**Calculated mean nearest-neighbour distance and density of states near the Fermi level for single layers that contain selenium**

This table holds calculated mean nearest-neighbour distance and density of states near the Fermi level for 9 single layers that contain selenium. The method is PBE+D3(BJ), and the program is VASP 6.6.1.

| crystal | mean nearest-neighbour distance (Å) | DOS within 0.2 eV of the Fermi level (states/eV per atom) |
|---|---|---|
| VSnSe4 | 2.55 | 0.513 |
| Zr2Mo2Te5Se3 | 2.70 | 0.679 |
| VSnSeS3 | 2.43 | 0.483 |
| ReSeS | 2.45 | 0.566 |
| ZrTiSn2Se8 | 2.65 | 0.222 |
| HfSnTe2Se2 | 2.74 | 0.243 |
| Ta2SnSe6 | 2.64 | 0.323 |
| Sn4Te2Se3S3 | 2.70 | 0.227 |
| Nb2PdSe3S3 | 2.46 | 0.181 |

No clear link between the density of states near the Fermi level and the mean nearest-neighbour distance shows up in these rows. The mean nearest-neighbour distance ranges from 2.43 Å for VSnSeS3 up to 2.74 Å for HfSnTe2Se2.